# Table of lattice parameter c and mean nearest-neighbour distance for crystals with the rutile structure

The table below lists lattice parameter c and mean nearest-neighbour distance for 13 crystals with the rutile structure, calculated with PBEsol in VASP 6.6.1.

| crystal | c (Å) | mean nearest-neighbour distance (Å) |
|---|---|---|
| Cs2O | 4.28 | 2.8074 |
| HfSe2 | 3.77 | 2.6038 |
| GeSe2 | 3.77 | 2.5307 |
| MoSe2 | 3.30 | 2.4733 |
| RuSe2 | 3.82 | 2.4249 |
| SiSe2 | 3.61 | 2.4203 |
| SnF2 | 3.80 | 2.3662 |
| WS2 | 3.17 | 2.3542 |
| MoS2 | 3.17 | 2.3531 |
| VF2 | 3.25 | 2.0547 |
| RuO2 | 3.09 | 1.9336 |
| MgH2 | 3.00 | 1.9245 |
| Li2O | 3.06 | 1.8900 |

The table shows a tendency for mean nearest-neighbour distance to be larger where lattice parameter c is larger. The tendency does not hold for SnF2 and MoSe2. With lattice parameter c values of 3.80 Å and 3.30 Å, the mean nearest-neighbour distance of SnF2 is smaller: 2.3662 Å against 2.4733 Å. Values of mean nearest-neighbour distance range from 1.8900 Å for Li2O to 2.8074 Å for Cs2O.